### Computed change in volume per atom and distance to the site's neighbours for point defects in crystals that contain tungsten

The following table gives the change in volume per atom and distance to the site's neighbours of 15 point defects in crystals that contain tungsten, as calculated with MACE-MPA-0+D3(BJ) in MACE 0.3.16.

| crystal | crystal structure | defect | change in volume (%) | mean distance to neighbours (Å) |
|---|---|---|---|---|
| W4TeS7 | P3m1 | 25% Bi | 4.9 | 2.6925 |
| WMoTeSe3 | P3m1 | In-doped, cell of 24 atoms | 2.4 | 2.8035 |
| W3MoSe5S3 | P3m1 | I-doped, cell of 36 atoms | 1.4 | 2.7330 |
| W2Mo2SeS7 | P3m1 | Br-doped, cell of 48 atoms | 1.0 | 2.6170 |
| W2TeSe3 | P3m1 | Ta-doped, cell of 24 atoms | 0.9 | 2.5830 |
| W3MoS8 | P-6m2 | Cl-doped, cell of 36 atoms | 0.5 | 2.5126 |
| WTeS | P-6m2 | Sb-doped, cell of 24 atoms | 0.4 | 2.7555 |
| WMoSeS3 | P3m1 | Ta-doped, cell of 36 atoms | 0.3 | 2.5028 |
| WMoSe3S | P3m1 | 25% Nb | 0.2 | 2.5744 |
| WMo3S8 | Pmm2 | Ta-doped, cell of 24 atoms | 0.2 | 2.4365 |
| WS2 | P6_3/mmc | 6.25% N, +3% biaxial strain in the (0001) plane | 0.1 | 2.0675 |
| WMoSe2S2 | P3m1 | Ti-doped, cell of 24 atoms | 0.0 | 2.4636 |
| W4Se5S3 | P3m1 | Cl-doped, cell of 36 atoms | 0.0 | 2.4997 |
| WSeS | P3m1 | Cl-doped, cell of 36 atoms | −0.1 | 2.5021 |
| WMo3Se5S3 | P3m1 | P-doped, cell of 36 atoms | −0.2 | 2.3937 |

Crystals with a larger change in volume per atom generally also had a larger distance to the site's neighbours. A comparison of Br-doped W2Mo2SeS7 and Sb-doped WTeS gave a contrary result: Br-doped W2Mo2SeS7 had a larger change in volume per atom (1.0 %, against 0.4 % for Sb-doped WTeS), but its distance to the site's neighbours was smaller (2.6170 Å, against 2.7555 Å). Separating the 4 crystals that contain tellurium from the others gave a mean distance to the site's neighbours of 2.7086 Å for the former and 2.4821 Å for the latter. Among these crystals, WS2 with 6.25% N had the smallest distance to the site's neighbours (2.0675 Å) and In-doped WMoTeSe3 the largest (2.8035 Å).